Results for films with (10-10) faces: net spin moment per atom and work function

The table gives net spin moment per atom and work function for 8 films with (10-10) faces, calculated with PBEsol in GPAW 26.7.0. The structures had been relaxed beforehand with PBE.

| crystal | crystal structure | film | net moment per atom (μB) | work function (eV) |
|---|---|---|---|---|
| Co(10-10) | hcp | 13.0 Å | 1.651 | 3.9 |
| CoCu(10-10) | NiAs type | 4.3 Å | 0.891 | 4.0 |
| MnBi(10-10) | NiAs type | 3.7 Å | 1.816 | 4.1 |
| AlCo(10-10) | R-3m | 5.5 Å | 0.429 | 4.2 |
| Nb3Mn3Bi2As4(10-10) | – | 9 Å, Bi at the surface | 0.879 | 4.5 |
| Mn3Bi2P(10-10) | – | 11 Å, P at the surface | 1.794 | 4.7 |
| MnSb(10-10) | NiAs type | 7.1 Å | 1.731 | 4.7 |
| Co4Rh(10-10) | – | 11 Å, Rh at the surface | 1.505 | 5.0 |

There is no clear relation between the work function and the net spin moment per atom in this table. Of the crystals listed, MnBi(10-10) has the largest net spin moment per atom (1.816 μB). The smallest belongs to AlCo(10-10) (0.429 μB).